I calculated the effective electron mass, lattice parameter a and minimum direct gap of 8 crystals of space group R3 that contain oxygen with PBEsol, using SIESTA 5.4.2, and the values are collected below.

| crystal | electron mass (mₑ) | a (Å) | minimum direct gap (eV) |
|---|---|---|---|
| LuAl2GaO6 | 0.35 | 5.0983 | 4.2 |
| Sc2AlInO6 | 0.45 | 5.2332 | 3.3 |
| Al2GaInO6 | 0.28 | 5.0672 | 3.1 |
| NaLiNb2O6 | 1.13 | 5.3524 | 3.1 |
| Sc3BiO6 | 1.18 | 5.5098 | 2.9 |
| LiSn2BiO6 | 1.18 | 5.6241 | 2.3 |
| MgZnSn2O6 | 0.22 | 5.3397 | 1.8 |
| Hf2InCuO6 | 0.47 | 5.4170 | 1.2 |

The lattice parameter a ranges from 5.0672 Å for Al2GaInO6 to 5.6241 Å for LiSn2BiO6. Crystals with a larger effective electron mass mostly have a larger lattice parameter a as well. An exception to this tendency: LuAl2GaO6 has an effective electron mass of 0.35 mₑ, above the 0.22 mₑ of MgZnSn2O6, but its lattice parameter a (5.0983 Å) is smaller than that of MgZnSn2O6 (5.3397 Å). For the 3 crystals that contain aluminium, the lattice parameter a averages 5.1329 Å, while the others average 5.4486 Å.